The table lists the effective hole mass, band gap, lattice parameter a and density of 6 crystals of space group P31m that contain antimony, as calculated with r2SCAN in the unnamed code.

```
crystal        hole mass (mₑ)  band gap (eV)   a (Å)  density (g/cm³)
B6SbP5                  0.352          1.235  5.6666            3.757
B6Sb5P                  0.287          0.942  6.2508            5.799
Al6Sb3AsP2              0.278          0.769  7.1479            3.652
Al6Sb3As2P              0.273          0.781  7.1922            3.825
Al3In3SbAs3P2           0.220          1.203  7.1966            4.501
Al5InSb6                0.216          1.205  7.6133            4.475
```

The order of the crystals by effective hole mass is the exact reverse of their order by lattice parameter a. The mean lattice parameter a is 7.1789 Å for the 3 crystals that contain arsenic and 6.5102 Å for all others in the table.